## Crystals of four elements compared by net spin moment per atom and formation energy

Take 7 crystals of four elements. Their net spin moment per atom and formation energy were worked out with PBEsol in Quantum ESPRESSO 7.5, and that is what the table shows. The mean atomic mass isn't a result of the calculations. It follows directly from the formula.

| crystal | mean atomic mass (u) | net moment per atom (μB) | formation energy (eV/atom) |
|---|---|---|---|
| TiNb2VS8 (Cm) | 45 | 0.1 | -0.93 |
| TiNbV2S8 (Pm) | 42 | 0.1 | -0.90 |
| NaVAgF6 (F-43m) | 33 | 0.1 | -2.40 |
| Ca2TiCoO6 (P4/mmm) | 28 | 0.2 | -2.51 |
| TiNb2VO8 (C222) | 34 | 0.2 | -2.71 |
| Ti2VCo2Ge (P-6m2) | 56 | 0.2 | 0.01 |
| TlFeNiS2 (I-4m2) | 77 | 0.4 | -0.41 |

Of all the crystals here, the formation energy is highest for Ti2VCo2Ge (0.01 eV/atom) and lowest for TiNb2VO8 (-2.71 eV/atom). Looking across the table, a higher mean atomic mass tends to come with a higher formation energy. The tendency does not hold for every pair. TiNb2VS8 has the higher mean atomic mass (45 u against 42 u for TiNbV2S8), yet its formation energy of -0.93 eV/atom is lower than that of TiNbV2S8, at -0.90 eV/atom.